Listed below are 13 films that contain germanium together with their mean nearest-neighbour distance and surface energy, as calculated with SevenNet-0+D3(BJ) in SevenNet.

```
crystal            crystal structure    film  mean nearest-neighbour distance (Å)  surface energy (J/m²)
SiGe2Pb3C6(10-10)               P31m   5.2 Å                               1.9015                    0.6
Ca4SiGe(101)                  P4/mmm   4.1 Å                               3.0598                    0.6
Mg6SiGe2(100)                   Immm   9.1 Å                               2.7122                    1.0
TiGeO4(010)                     Cmmm  12.9 Å                               1.8750                    1.0
GeO2(100)                     rutile   4.4 Å                               1.8347                    1.1
HfGeO4(100)                     Cmmm   9.8 Å                               1.9153                    1.3
ZrGeO4(010)                     Cmmm  10.1 Å                               1.9498                    1.4
LiGeBO4(100)                     I-4   4.5 Å                               1.5771                    1.4
GeSnO4(001)                   P2_1/c   7.7 Å                               1.8955                    1.6
Si3GeO8(100)                    Cmmm   9.1 Å                               1.7555                    1.6
Al2SiGeO7(010)                    Cm   7.8 Å                               1.7268                    1.8
SiGeN2O(100)                    P2_1   4.8 Å                               1.6633                    1.8
SiGeO4(100)                   Pmn2_1   8.4 Å                               1.7630                    2.3
```

The surface energy and the mean nearest-neighbour distance broadly run against each other: where the surface energy is higher, the mean nearest-neighbour distance is usually smaller. The tendency breaks down for ZrGeO4(010) and TiGeO4(010): ZrGeO4(010) has the higher surface energy of the two (1.4 J/m² against 1.0 J/m²), yet its mean nearest-neighbour distance (1.9498 Å) is larger than that of TiGeO4(010) (1.8750 Å). The mean nearest-neighbour distance is largest for Ca4SiGe(101) (3.0598 Å) and smallest for LiGeBO4(100) (1.5771 Å).